Calculated values of the minimum optical phonon frequency and band gap are reported here for 10 crystals that contain cadmium. All calculations were carried out in VASP 6.6.1 at the r2SCAN level.

| crystal | min. optical phonon at Γ (cm⁻¹) | band gap (eV) |
|---|---|---|
| MgCdO2 (Pmmn) | 97.3 | 1.650 |
| Cd2GeO4 (I-42d) | 60.6 | 1.601 |
| Cr2CdS4 (spinel) | 96.7 | 1.285 |
| K4CdAsP (R3m) | 42.9 | 1.061 |
| CaCd2As2 (P-3m1) | 65.3 | 0.758 |
| InCdAsS (R3m) | 42.5 | 0.523 |
| CaCd2Sb2 (P-3m1) | 46.9 | 0.505 |
| CdHgSeS (R3m) | 25.0 | 0.167 |
| CdSnTe2 (P4/mmm) | 23.2 | 0.000 |
| CdPbS2 (P4/mmm) | 28.5 | 0.000 |

Crystals with a larger band gap tend to have a higher minimum optical phonon frequency as well. Against the trend, a larger band gap is found for Cd2GeO4 than for Cr2CdS4 (1.601 eV and 1.285 eV), whereas the minimum optical phonon frequency of Cd2GeO4 is lower: 60.6 cm⁻¹, compared with 96.7 cm⁻¹.